Calculated volume per atom and degree of spin polarisation near the Fermi level for crystals of space group P3m1

This table lists the volume per atom and degree of spin polarisation near the Fermi level of 18 crystals of space group P3m1. We calculate all values with PBEsol in VASP 6.6.1. These results describe crystals that may or may not be made in practice, and some of them exist only on paper.

```
crystal	volume per atom (Å³)	degree of spin polarisation (%)
Ti2MnCN2	9.01	2.91
MnFeCoNi	10.16	20.15
MnCoNi	10.20	3.43
Co3Ni4Cu	10.51	71.40
FeCo2Ni	10.53	48.56
Co2NiCu	10.59	56.69
NbCrSi3C5	11.07	19.52
CoNiGe	11.24	10.23
Zn3CuO4	11.69	28.07
NiCuRh	11.98	27.23
CoNiPd	12.00	71.60
HfCrN2	12.21	15.10
Co3Rh3Ru2	12.52	21.21
AlCoIr2	13.12	7.56
NiAgIr2	13.92	11.98
Mn2NiSe2S	15.97	25.25
EuZn2SbP	21.93	89.25
MnHgSe2	26.62	11.27
```

The degree of spin polarisation near the Fermi level and the volume per atom show no clear relation in this table. The mean degree of spin polarisation near the Fermi level is 12.60 % among the 5 crystals that contain manganese and 36.80 % among the others.